### Crystals of four elements: mean nearest-neighbour distance and density of states near the Fermi level

The table we put together listed the mean nearest-neighbour distance and density of states near the Fermi level of 9 crystals of four elements, all calculated with RPBE in VASP.

```
crystal            mean nearest-neighbour distance (Å)  DOS within 0.2 eV of the Fermi level (states/eV per atom)
TiPdRuSi6 (P3m1)                                 2.475                                                       0.48
VWCN (R3m)                                       2.080                                                       0.45
ZrHf2TiN4 (I-4m2)                                2.245                                                       0.37
ZrHfTiN3 (P3m1)                                  2.225                                                       0.37
ZrHfWN3 (P3m1)                                   2.234                                                       0.46
Nb4Ru2CN (P-3m1)                                 2.341                                                       0.73
Ni2PdIrSi4 (Pm)                                  2.375                                                       0.26
ZrHf2TaN4 (I-4m2)                                2.256                                                       0.37
SrFeCO2 (P4/mmm)                                 2.109                                                       0.34
```

Between mean nearest-neighbour distance and density of states near the Fermi level we found no clear relation in this table. Looking down the mean nearest-neighbour distance column, TiPdRuSi6 came out on top with 2.475 Å, while VWCN was at the other end with 2.080 Å. These calculations could not show whether every one of these crystals can actually be made. Some exist only on paper.